Calculated density of states near the Fermi level and work function of films that contain nickel

Here we compare 11 films that contain nickel. For each one the table gives the density of states near the Fermi level and work function. The values come from LDA calculations in GPAW. The geometries are those relaxed with PBEsol, not with the method used for the values.

| crystal | crystal structure | film | DOS within 0.2 eV of the Fermi level (states/eV per atom) | work function (eV) |
|---|---|---|---|---|
| HfNi3Si4(001) | – | 11 Å, Hf at the surface | 0.389 | 4.5 |
| NiPtSi2(100) | Pmn2_1 | 5.2 Å | 0.428 | 4.9 |
| NiSi2SbP2(010) | – | 11 Å, Sb at the surface | 0.432 | 4.7 |
| NiAs2(010) | Pnnm | 11.5 Å | 0.484 | 5.1 |
| NiTe2(10-11) | CdI2 type | 11.1 Å | 0.519 | 5.1 |
| AlGaNi2(110) | – | 8 Å, Ga at the surface | 0.528 | 5.0 |
| CoNiB2(100) | P2_1/m | 11.1 Å | 0.591 | 5.4 |
| SrNi2Ge2(101) | I4/mmm | 11.5 Å | 0.662 | 4.6 |
| CoNiS2(10-10) | P-3m1 | 11.6 Å | 0.851 | 5.6 |
| NiCu(10-10) | R-3m | 5.7 Å | 1.296 | 5.2 |
| NiPd(001) | – | 9 Å, Pd at the surface | 1.583 | 5.3 |

At the top of the work function scale stands CoNiS2(10-10), with 5.6 eV. At the bottom stands HfNi3Si4(001), with 4.5 eV. The density of states near the Fermi level and the work function tend to rise together. A higher density of states near the Fermi level usually goes with a larger work function.

NiAs2(010) has a density of states near the Fermi level of 0.484 states/eV per atom and a work function of 5.1 eV. SrNi2Ge2(101) has a higher density of states near the Fermi level, 0.662 states/eV per atom. Its work function, 4.6 eV, is nonetheless smaller. This pair goes against the trend. Group the crystals. Those that contain silicon (3 of them) average 4.7 eV in work function. The remaining ones average 5.2 eV.